Values of band gap and mean nearest-neighbour distance are given for 13 crystals of four elements. All were calculated with PW91 in VASP.

```
crystal,structure,band gap (eV),mean nearest-neighbour distance (Å)
NiCuAgSn,F-43m,0.000,2.72
Zr2NiPdSn2,P-4m2,0.193,2.69
NbWSi3Ge,Amm2,0.000,2.68
CaAl2GaAs,P3m1,0.000,2.64
AlGa2InAs4,P-4m2,0.192,2.51
AlGa2As2P,P3m1,0.761,2.43
AlGa2As2N,Imm2,0.000,2.24
Ba2HfTiO6,P4/mmm,1.748,2.20
KHf2BiO6,Amm2,3.472,2.15
HfTiVN3,P3m1,0.000,2.14
SrAl2B2S7,R32,2.424,2.00
ScAl2InN4,P-42m,2.248,1.98
Al2GaInO6,R3,2.913,1.92
```

Al2GaInO6 has the smallest mean nearest-neighbour distance in the table, at 1.92 Å. The largest mean nearest-neighbour distance, 2.72 Å, is found for NiCuAgSn. The table shows a tendency for the band gap to be smaller in crystals whose mean nearest-neighbour distance is larger. Against the trend, Zr2NiPdSn2, although its mean nearest-neighbour distance (2.69 Å) is larger than that of AlGa2As2N (2.24 Å), has a band gap of 0.193 eV, which is larger than the 0.000 eV of AlGa2As2N. The comparison of AlGa2As2P with HfTiVN3 is also not in line with the tendency: AlGa2As2P has the larger mean nearest-neighbour distance of the two (2.43 Å for AlGa2As2P, 2.14 Å for HfTiVN3), and nevertheless its band gap is larger (0.761 eV for AlGa2As2P, 0.000 eV for HfTiVN3). KHf2BiO6 and HfTiVN3 have nearly the same mean nearest-neighbour distance (2.15 Å and 2.14 Å), but their band gap differs clearly: 3.472 eV and 0.000 eV.